### Worked example on crystals of three elements: net spin moments per atom

The values in the table were not taken from experiment but calculated with RPBE in GPAW 26.7.0: they gave the net spin moments per atom of 15 crystals of three elements. Before these calculations, the crystal structures had been relaxed with PBE. We obtained the mean atomic mass from the formula of each crystal, not from the calculations.

| crystal | structure | mean atomic mass (u) | net moment per atom (μB) |
|---|---|---|---|
| Fe4PdPt3 | Cmmm | 114 | 1.66 |
| Mn2CdHg | Heusler | 106 | 0.00 |
| CoIrMo6 | Pm-3 | 103 | 0.24 |
| MgMn2Te3 | P-3m1 | 86 | 0.00 |
| Fe2TeSe | P-6m2 | 80 | 1.15 |
| VCo2Sn | Heusler | 72 | 0.75 |
| Mn2TeS | Cm | 67 | 2.48 |
| Co4SnP | P-6m2 | 64 | 0.29 |
| LaMnSi2 | Cmcm | 63 | 0.47 |
| Fe2Co3Cu3 | P-4m2 | 60 | 1.31 |
| Mn3SnC | Pm-3m | 59 | 0.66 |
| Mn3InC | Pm-3m | 58 | 1.17 |
| TiMnCo2 | Heusler | 55 | 1.24 |
| V3C2F | P-4m2 | 33 | 0.33 |
| Na6MnCl8 | Fm-3m | 32 | 0.33 |

Averaged over the 3 crystals that contain iron, the net spin moment per atom was 1.37 μB. The remaining crystals averaged 0.66 μB. Comparing the columns for net spin moment per atom and mean atomic mass revealed no clear tendency in either direction.